# Crystals of two elements: volume per atom, density of states near the Fermi level and density

For 8 crystals of two elements, the table gives the volume per atom, density of states near the Fermi level and density. These are calculated values, obtained with LDA in GPAW.

| crystal | volume per atom (Å³) | DOS within 0.2 eV of the Fermi level (states/eV per atom) | density (g/cm³) |
|---|---|---|---|
| CuO (P4_2/mmc) | 10.37 | 0.56 | 6.37 |
| LiTl (CsCl type) | 18.88 | 0.31 | 9.29 |
| TaSi2 (P6_222) | 14.08 | 0.37 | 9.32 |
| MgAu (CsCl type) | 16.72 | 0.26 | 10.99 |
| WMo2 (Cmmm) | 15.11 | 0.54 | 13.76 |
| PtSn (CsCl type) | 17.91 | 0.49 | 14.55 |
| IrMo (Pmma) | 14.21 | 0.66 | 16.84 |
| MnIr (P4/mmm) | 12.08 | 1.10 | 16.98 |

As a rule of thumb, a higher density of states near the Fermi level goes with a smaller volume per atom in this table, with some exceptions. WMo2 and TaSi2 go against the tendency. Although the density of states near the Fermi level of WMo2 is higher (0.54 states/eV per atom versus 0.37 states/eV per atom), its volume per atom is larger than that of TaSi2 (15.11 Å³ versus 14.08 Å³). The density of states near the Fermi level is highest for MnIr, at 1.10 states/eV per atom, and lowest for MgAu, at 0.26 states/eV per atom.